Calculated bulk modulus, longitudinal speed of sound and density for crystals of space group F-43m

The bulk modulus, longitudinal speed of sound and density of 7 crystals of space group F-43m, calculated at the r2SCAN level with VASP 6.6.1, are listed in the table.

| crystal | bulk modulus (GPa) | longitudinal speed of sound (km/s) | density (g/cm³) |
|---|---|---|---|
| LaScAl4 | 78.3 | 5.902 | 3.968 |
| SiCO4 | 192.4 | 11.650 | 2.177 |
| TiAlFeCo | 206.8 | 7.841 | 6.583 |
| ZrMnIrGe | 212.6 | 5.346 | 11.473 |
| FeCoRuGe | 223.6 | 5.915 | 9.554 |
| HfMnIrGe | 224.1 | 4.954 | 14.191 |
| TiMnIrGe | 239.5 | 5.884 | 11.448 |

A broad positive correlation between bulk modulus and density is observed, with a higher bulk modulus mostly going together with a higher density. This tendency is not followed by SiCO4 and LaScAl4. Although the bulk modulus of SiCO4 is higher (192.4 GPa against 78.3 GPa), its density of 2.177 g/cm³ is lower than the 3.968 g/cm³ of LaScAl4. The 4 crystals that contain germanium show a mean bulk modulus of 224.9 GPa, compared with 159.2 GPa for the remaining ones.